### Computed band gap and volume per atom for a set of crystals that contain zinc

Here you find 10 crystals that contain zinc with their band gap and volume per atom, each calculated with MS2 in GPAW 26.7.0.

| crystal | structure | band gap (eV) | volume per atom (Å³) |
|---|---|---|---|
| ZnSO4 | I-4 | 4.981 | 14.92 |
| ZnS | zinc blende | 2.483 | 19.63 |
| Zn5HgS6 | Pm | 1.627 | 20.60 |
| ZnO | rock salt | 0.903 | 9.74 |
| ZnO | zinc blende | 0.618 | 11.88 |
| ZnAu | CsCl type | 0.000 | 15.26 |
| YZn | CsCl type | 0.000 | 22.32 |
| ZnCu | R-3m | 0.000 | 12.24 |
| ZnS | rock salt | 0.000 | 16.08 |
| MgZnSe2 | P4/mmm | 0.000 | 19.40 |

In this table the volume per atom does not follow the band gap in any clear way.